**Data set: maximum atomic spin moment and maximum gap near the Fermi level of point defects in crystals that contain selenium**

The table below collects the maximum atomic spin moment and maximum gap near the Fermi level for 7 point defects in crystals that contain selenium. Every value comes from an r2SCAN calculation carried out in the unnamed code.

\begin{tabular}{lrrrr}
\hline
crystal & crystal structure & defect & max. spin moment of an atom (μB) & max. gap near the Fermi level (eV) \\
\hline
Ga2CdSe4 & I-4 & Ga vacancy (site 1 of 2), cell of 34 atoms & 0.1 & 0.8 \\
Zn4SeS3 & P-43m & In-doped, cell of 32 atoms & 0.2 & 1.6 \\
MgAlInSe4 & I-4 & Ge-doped, cell of 56 atoms & 0.2 & 1.6 \\
BiSbTeSe2 & – & Si-doped, sheet, cell of 35 atoms & 0.2 & 0.3 \\
Zn3Al2Se6 & R3 & Bi-doped, cell of 44 atoms & 0.2 & 1.6 \\
MgSe & R3m & far pair of P dopants, cell of 24 atoms & 0.5 & 2.7 \\
MgMnCr4Se8 & F-43m & Co-doped, cell of 28 atoms & 4.4 & 0.5 \\
\hline
\end{tabular}

The maximum gap near the Fermi level is largest for MgSe (far pair of P dopants), with 2.7 eV, and smallest for Si-doped BiSbTeSe2, with 0.3 eV. No clear trend connects the maximum gap near the Fermi level with the maximum atomic spin moment here.